# Calculated effective hole mass, volume per atom, density and band gap of crystals of three elements

We calculated the effective hole mass, volume per atom, density and band gap of 14 crystals of three elements. The method was r2SCAN+D3(BJ), and the program was GPAW 26.7.0.

| crystal | structure | hole mass (mₑ) | volume per atom (Å³) | density (g/cm³) | band gap (eV) |
|---|---|---|---|---|---|
| KGeI3 | cubic perovskite | 0.036 | 40.4 | 4.05 | 0.42 |
| GaB3P4 | P-43m | 0.241 | 13.6 | 3.44 | 0.56 |
| CaBe2P2 | P-3m1 | 0.276 | 15.8 | 2.52 | 1.00 |
| Ga4TeSe3 | Pm | 0.297 | 26.1 | 5.12 | 1.13 |
| MgBe7C4 | P-43m | 0.342 | 7.5 | 2.49 | 1.33 |
| Ga2SeS | P3m1 | 0.394 | 23.0 | 4.52 | 1.66 |
| GaInS2 | P-3m1 | 0.399 | 23.9 | 4.33 | 1.51 |
| MgBeC | half-Heusler | 0.405 | 9.8 | 2.55 | 1.29 |
| AlCuSe2 | I-42d | 0.491 | 21.3 | 4.83 | 1.58 |
| Sr2SeS | P4/mmm | 0.505 | 28.8 | 4.13 | 2.76 |
| NaAgCl2 | P4/mmm | 0.692 | 21.0 | 3.98 | 1.90 |
| Sn2Se3S | Pc | 1.311 | 25.4 | 5.52 | 1.03 |
| Al4PN3 | P-6m2 | 1.670 | 18.1 | 2.08 | 1.61 |
| Na3BS3 | C2/c | 1.782 | 19.7 | 2.11 | 2.94 |

The effective hole mass ranges from 0.036 mₑ for KGeI3 to 1.782 mₑ for Na3BS3. In most cases, a crystal with a larger effective hole mass also has a larger band gap. This is a tendency, not a law. Among the departures from this tendency is Sn2Se3S. Its effective hole mass of 1.311 mₑ exceeds the 0.394 mₑ of Ga2SeS, whereas its band gap (1.03 eV) is smaller than the 1.66 eV found for Ga2SeS.